A table of mean nearest-neighbour distance, layer spacing and energy above the bulk for sheets that contain antimony

For 12 sheets that contain antimony, we calculate the mean nearest-neighbour distance, layer spacing and energy above the bulk with rev-vdW-DF2, running the calculations in VASP 6.6.1, and collect the results in the table below.

```
crystal	form	mean nearest-neighbour distance (Å)	layer spacing (Å)	energy above the bulk (J/m²)
Ga2AgSbS5	2 layers	2.4071	15.81	0.3
Ni2SbTe2	2 layers	2.5762	7.93	0.6
AlGe2SbSe5	2 layers	2.7291	15.95	0.4
Ge2Sb4Te5S3	2 layers	2.7858	13.85	0.4
ScSb3Te2Se4	2 layers	2.8194	9.82	0.4
In2SbCl	3 layers	2.8790	6.16	-0.4
BiSbSe3	3 layers	2.8811	9.57	0.3
SnSb2Te2S2	2 layers	2.8889	13.19	0.4
GaGeSbTe4	2 layers	2.9136	13.28	0.4
Ge2BiSb3Te8	2 layers	2.9820	13.93	0.4
In2BiSbTe6	2 layers	2.9955	10.04	0.4
InSnSbTe4	2 layers	3.0422	13.64	0.4
```

The largest layer spacing belongs to AlGe2SbSe5 (15.95 Å) and the smallest to In2SbCl (6.16 Å). In these crystals, the layer spacing does not follow the energy above the bulk in any clear way. On average, the layer spacing comes to 14.25 Å for the 4 crystals that contain germanium and to 10.77 Å for the rest.